Distance to the site's neighbours, substitution energy and change in volume per atom of point defects in crystals that contain arsenic

Using PBE as implemented in the unnamed plane-wave code, we obtain the distance to the site's neighbours, substitution energy and change in volume per atom of 17 point defects in crystals that contain arsenic, shown in the table.

```
crystal        crystal structure                                                               defect  mean distance to neighbours (Å)  substitution energy (eV)  change in volume (%)
Mg2As2O7                    C2/m                                           Bi-doped, cell of 33 atoms                             2.01                      2.90                  4.23
ScBAs2                        Cm                                           Cd-doped, cell of 36 atoms                             3.08                      2.79                  1.56
Al2In5AsP6                  Imm2                                           Hg-doped, cell of 28 atoms                             2.58                      2.09                  1.47
TaNb3AsP3                     Cm                                           Ge-doped, cell of 24 atoms                             2.61                      1.81                  0.98
Al2In2AsP3                  Pmm2                                           Ge-doped, cell of 32 atoms                             2.49                      1.95                  0.97
InAs                 zinc blende                                           Sn-doped, cell of 32 atoms                             2.71                      0.77                  0.94
SrAuAs                      Cmcm  Te-doped, +3% biaxial strain in the (10-10) plane, cell of 24 atoms                             2.87                      0.19                  0.92
Ga7Sb6As                     R3m                                           Sn-doped, cell of 42 atoms                             2.65                      0.67                  0.02
SrPtAs                  P6_3/mmc                                           Ge-doped, cell of 24 atoms                             2.43                      0.50                 -0.07
Mg6BiSbAs2                  Fmm2                                           Ge-doped, cell of 50 atoms                             2.67                      1.30                 -0.08
Ga2SbAs                      R3m                                           Ge-doped, cell of 28 atoms                             2.49                      0.75                 -0.15
Al4In4Sb3AsP4                R3m                                           Cd-doped, cell of 32 atoms                             2.63                      0.68                 -0.19
AlGa3As2P2                    Cm                                           Zn-doped, cell of 32 atoms                             2.41                      1.16                 -0.20
GaInAsP               I2_12_12_1                                           Si-doped, cell of 32 atoms                             2.51                      1.46                 -0.24
AlGaBAs3                    P3m1                                           Zn-doped, cell of 54 atoms                             2.41                      0.54                 -0.36
Al2In6AsN7                    Cm                                           Ge-doped, cell of 32 atoms                             1.94                      0.44                 -1.88
Ga3InAs4                    Amm2                                           Zn-doped, cell of 32 atoms                             2.45                      0.29                 -1.92
```

With 2.90 eV, Bi-doped Mg2As2O7 tops the table in substitution energy, and Te-doped SrAuAs comes last with 0.19 eV. The substitution energy mostly increases along with the change in volume per atom: a larger change in volume per atom usually comes with a higher substitution energy. Te-doped SrAuAs departs from this trend: its change in volume per atom is larger than that of Si-doped GaInAsP (0.92 % against -0.24 %), yet its substitution energy is lower (0.19 eV against 1.46 eV). Sn-doped Ga7Sb6As also departs from the trend. It has the larger change in volume per atom (0.02 % against -0.20 % for Zn-doped AlGa3As2P2), yet its substitution energy is lower (0.67 eV against 1.16 eV).

We treat the defects as neutral and take the pure elements as the reservoirs for exchanged atoms.